**Calculated mean nearest-neighbour distance and density of states near the Fermi level of films that contain silicon**

We begin with a table of 11 films that contain silicon. It shows the mean nearest-neighbour distance and density of states near the Fermi level of each crystal, calculated in the unnamed plane-wave code with r2SCAN.

```
crystal,crystal structure,film,mean nearest-neighbour distance (Å),DOS within 0.2 eV of the Fermi level (states/eV per atom)
TaSiGe(0001),–,"9 Å, Si at the surface",2.53,0.519
TiMo2Si6(001),C222,6.5 Å,2.51,0.492
TiVSi2Ge2(110),F222,8.2 Å,2.49,0.689
RuSi(110),CsCl type,12.3 Å,2.47,0.272
Ca5Co6Pd4Si10(100),–,"10 Å, Pd at the surface",2.42,0.567
PtSi(100),Pnma,5.6 Å,2.36,0.525
NiPdSi2(010),Pmc2_1,11.9 Å,2.33,0.432
NiPtSi2(010),Pmc2_1,11.7 Å,2.31,0.470
Ti5Si3C2(010),–,"9 Å, C at the surface",2.13,0.369
Si7C(010),Cm,7.3 Å,2.09,0.161
Si3C(11-20),R3m,10.2 Å,1.99,0.210
```

Among these crystals, the mean nearest-neighbour distance is largest for TaSiGe(0001) and smallest for Si3C(11-20), with values of 2.53 Å and 1.99 Å respectively. Broadly speaking, the density of states near the Fermi level increases with the mean nearest-neighbour distance in this set, so that a larger mean nearest-neighbour distance generally means a higher density of states near the Fermi level.

The tendency does not hold for every pair. Compare TiMo2Si6(001) and Ca5Co6Pd4Si10(100): TiMo2Si6(001) has the larger mean nearest-neighbour distance (2.51 Å against 2.42 Å), while its density of states near the Fermi level is lower (0.492 states/eV per atom against 0.567 states/eV per atom). A similar mean nearest-neighbour distance does not imply a similar density of states near the Fermi level, as TiVSi2Ge2(110) (2.49 Å, 0.689 states/eV per atom) and RuSi(110) (2.47 Å, 0.272 states/eV per atom) show.